## Calculated minimum optical phonon frequency, shear modulus, elastic constant C12 and elastic constant C11 of crystals of two elements

Here are the minimum optical phonon frequency, shear modulus, elastic constant C12 and elastic constant C11 I calculated for 6 crystals of two elements, using SevenNet-0 as implemented in SevenNet.

```json
[
  {"crystal": "Sr2Ge", "structure": "P6_3/mmc", "min. optical phonon at Γ (cm⁻¹)": 14.2, "shear modulus (GPa)": 4.91, "C12 (GPa)": 39, "C11 (GPa)": 40},
  {"crystal": "Fe13Sn3", "structure": "Pm-3m", "min. optical phonon at Γ (cm⁻¹)": -46.1, "shear modulus (GPa)": 18.73, "C12 (GPa)": 111, "C11 (GPa)": 119},
  {"crystal": "NiPt", "structure": "P4/mmm", "min. optical phonon at Γ (cm⁻¹)": 141.3, "shear modulus (GPa)": 70.92, "C12 (GPa)": 126, "C11 (GPa)": 372},
  {"crystal": "CrNi4", "structure": "I4/m", "min. optical phonon at Γ (cm⁻¹)": 174.0, "shear modulus (GPa)": 67.71, "C12 (GPa)": 145, "C11 (GPa)": 266},
  {"crystal": "Mn2Mo", "structure": "P6_3/mmc", "min. optical phonon at Γ (cm⁻¹)": 86.5, "shear modulus (GPa)": 44.12, "C12 (GPa)": 189, "C11 (GPa)": 291},
  {"crystal": "FePt3", "structure": "Cu3Au type", "min. optical phonon at Γ (cm⁻¹)": 72.1, "shear modulus (GPa)": 56.22, "C12 (GPa)": 240, "C11 (GPa)": 307}
]
```

NiPt comes out with the highest elastic constant C11 in the table (372 GPa), and Sr2Ge with the lowest elastic constant C11 (40 GPa). The shear modulus and the elastic constant C11 broadly go together here, so that a higher shear modulus usually comes with a higher elastic constant C11. CrNi4 and Mn2Mo go against the trend. With a shear modulus of 67.71 GPa, CrNi4 lies above Mn2Mo at 44.12 GPa, while its elastic constant C11 is lower, at 266 GPa against 291 GPa.

When you go through the phonon frequencies in the table, keep in mind that a negative number marks an imaginary mode, which means this form of the structure is not stable.